Here we give the mean nearest-neighbour distance, band gap and maximum zone-centre phonon frequency without LO shift for 11 crystals of three elements. These are calculated values, obtained with PBE+rVV10L in VASP. The mean atomic mass is not a calculated result. It follows directly from the chemical formula.

```
crystal	mean nearest-neighbour distance (Å)	band gap (eV)	mean atomic mass (u)	max. phonon at Γ, no LO shift (cm⁻¹)
CaAlSi (P-6m2)	2.703	0.000	31.7	447.14
LiPd2Ge (Heusler)	2.621	0.000	73.1	391.24
FeSeS (Pmn2_1)	2.273	0.516	55.6	393.10
HfPbO3 (cubic perovskite)	2.241	2.398	86.7	562.44
Cs2PdC2 (P-3m1)	2.235	1.668	79.3	1814.61
SnPbO3 (cubic perovskite)	2.225	1.149	74.8	654.61
PbTiO3 (cubic perovskite)	2.137	1.597	60.6	474.26
Zn2NCl (P3m1)	2.063	0.000	45.1	579.07
Mn3RhN (Pm-3m)	2.027	0.000	56.3	593.60
InAlN2 (P3m1)	1.963	0.849	42.5	697.59
GaAlN2 (P3m1)	1.918	2.700	31.2	689.59
```

At the two ends of the maximum zone-centre phonon frequency without LO shift range stand Cs2PdC2, at the top with 1814.61 cm⁻¹, and LiPd2Ge, at the bottom with 391.24 cm⁻¹. There is a general trend for the mean nearest-neighbour distance to fall as the maximum zone-centre phonon frequency without LO shift rises, although it does not hold for every crystal. Cs2PdC2 goes against the trend when set beside Mn3RhN. Its maximum zone-centre phonon frequency without LO shift is higher, 1814.61 cm⁻¹ against 593.60 cm⁻¹, while its mean nearest-neighbour distance is larger, 2.235 Å against 2.027 Å.